### Crystals of space group Pmm2 and their computed mean nearest-neighbour distance and formation energy

Here we have 9 crystals of space group Pmm2. Their mean nearest-neighbour distance and formation energy were computed with PET-OMAD-S, using UPET 0.3.1. The mean atomic mass simply comes from the formula and is not an output of the calculations.

| crystal | mean nearest-neighbour distance (Å) | mean atomic mass (u) | formation energy (eV/atom) |
|---|---|---|---|
| HfTa3Si4 | 2.639 | 104 | -0.387 |
| HfNb3Si4 | 2.630 | 71 | -0.459 |
| Ti3MoSi2Ge2 | 2.626 | 55 | -0.462 |
| AlInSbAs | 2.581 | 85 | -0.175 |
| Ta2W2Si3Ge | 2.555 | 111 | -0.192 |
| HfV3Si4 | 2.517 | 55 | -0.378 |
| Al4SbAs3 | 2.486 | 57 | -0.336 |
| SiGe2Sn | 2.485 | 73 | 0.076 |
| AlIn3Sb2N2 | 2.269 | 80 | 0.050 |

For the formation energy, the extremes are SiGe2Sn (0.076 eV/atom) and Ti3MoSi2Ge2 (-0.462 eV/atom). There is a clear tendency in the table for a larger mean nearest-neighbour distance to come with a lower formation energy. The tendency does not hold for HfTa3Si4 and Ti3MoSi2Ge2. The mean nearest-neighbour distance is 2.639 Å for HfTa3Si4 and 2.626 Å for Ti3MoSi2Ge2, while the formation energy is -0.387 eV/atom and -0.462 eV/atom respectively, so the formation energy of HfTa3Si4 is higher.